### Point defects in crystals that contain carbon: maximum gap near the Fermi level and outward shift of the neighbours

The table lists the maximum gap near the Fermi level and outward shift of the neighbours of 6 point defects in crystals that contain carbon, which we calculate with r2SCAN in GPAW 26.7.0.

| crystal | crystal structure | defect | max. gap near the Fermi level (eV) | mean outward shift of neighbours (Å) |
|---|---|---|---|---|
| ZrSiC2 | R3m | Si-on-Zr antisite, cell of 28 atoms | 1.563 | -0.19 |
| GeSiC2 | P-4m2 | C vacancy (next to 4 Ge), cell of 31 atoms | 1.158 | 0.00 |
| SiC | P3m1 | Si vacancy (site 5 of 5), cell of 39 atoms | 0.605 | 0.26 |
| Si5SnC6 | P31m | C-on-Si antisite (site 2 of 2), cell of 36 atoms | 2.567 | -0.21 |
| MgGeCS | Pmm2 | S vacancy, cell of 31 atoms | 0.877 | -0.06 |
| Si5PbC6 | Pm | Si-on-C antisite (site 3 of 6), cell of 24 atoms | 0.398 | 0.21 |

Crystals with a larger maximum gap near the Fermi level mostly have a smaller outward shift of the neighbours. One exception involves the C vacancy in GeSiC2 and the S vacancy in MgGeCS. The maximum gap near the Fermi level of the C vacancy in GeSiC2 is larger (1.158 eV against 0.877 eV), but its outward shift of the neighbours is larger (0.00 Å against -0.06 Å). The C-on-Si antisite in Si5SnC6 shows the largest maximum gap near the Fermi level in the table (2.567 eV), while the Si-on-C antisite in Si5PbC6 shows the smallest (0.398 eV).